**Point defects in crystals that contain palladium: change in volume per atom, density of states near the Fermi level and distance to the site's neighbours**

The table below lists the change in volume per atom, density of states near the Fermi level and distance to the site's neighbours of 17 point defects in crystals that contain palladium, all calculated with r2SCAN+rVV10 in the unnamed plane-wave code.

| crystal | crystal structure | defect | change in volume (%) | DOS within 0.4 eV of the Fermi level (states/eV per atom) | mean distance to neighbours (Å) |
|---|---|---|---|---|---|
| CoPdO2 | R-3m | Al-doped, cell of 28 atoms | 0.15 | 0.163 | 1.877 |
| Pd2Si | P-62m | Li-doped, cell of 27 atoms | -0.51 | 0.181 | 2.512 |
| In7Pd3 | Im-3m | Ni-doped, cell of 40 atoms | -0.80 | 0.218 | 2.714 |
| TiPdMoS6 | Cm | Sb-doped, cell of 45 atoms | 1.72 | 0.271 | 2.531 |
| AlPd | CsCl type | Ni-doped, cell of 32 atoms | -0.99 | 0.326 | 2.563 |
| Cu4Pd | C2/m | Ni-doped, cell of 30 atoms | -1.32 | 0.331 | 2.520 |
| NiPdGe | P4/nmm | 25% Fe | 1.35 | 0.333 | 2.608 |
| V2AuPdS4 | P-3m1 | In-doped, cell of 32 atoms | 6.72 | 0.339 | 2.510 |
| Au2PdSn3 | R-3c | Ni-doped, cell of 24 atoms | -1.17 | 0.352 | 2.697 |
| TaPd3 | I4/mmm | Nb-doped, cell of 36 atoms | 0.06 | 0.373 | 2.776 |
| NiCuPd4Sn2 | Pmmm | Ag-doped, cell of 32 atoms | 1.69 | 0.399 | 2.793 |
| InPd3 | I4/mmm | Au-doped, cell of 32 atoms | 0.54 | 0.423 | 2.841 |
| NiCuPdSn | Pmmm | 12.5% Ag | 0.64 | 0.424 | 2.735 |
| Pd2Te2SeS | P3m1 | I-doped, cell of 36 atoms | 3.20 | 0.430 | 2.857 |
| Y3Pd4 | R-3 | Ni-doped, cell of 28 atoms | -0.56 | 0.486 | 2.869 |
| PdSe2 | Pa-3 | Bi-doped, cell of 24 atoms | 1.67 | 0.519 | 2.704 |
| Ti2Pd | I4/mmm | Nb-doped, cell of 27 atoms | 0.58 | 0.707 | 2.942 |

Of the crystals in the table, Nb-doped Ti2Pd has the highest density of states near the Fermi level, at 0.707 states/eV per atom, and Al-doped CoPdO2 has the lowest density of states near the Fermi level, at 0.163 states/eV per atom. The distance to the site's neighbours and the density of states near the Fermi level mostly rise together here. The tendency does not hold everywhere. Compare Ni-doped In7Pd3 and In-doped V2AuPdS4: the distance to the site's neighbours is 2.714 Å for Ni-doped In7Pd3 and 2.510 Å for In-doped V2AuPdS4, while the density of states near the Fermi level is 0.218 states/eV per atom for Ni-doped In7Pd3 and 0.339 states/eV per atom for In-doped V2AuPdS4, so the density of states near the Fermi level of Ni-doped In7Pd3 is lower. Ni-doped In7Pd3 (2.714 Å) and Bi-doped PdSe2 (2.704 Å) match closely in distance to the site's neighbours. In density of states near the Fermi level they are clearly apart, with 0.218 states/eV per atom and 0.519 states/eV per atom.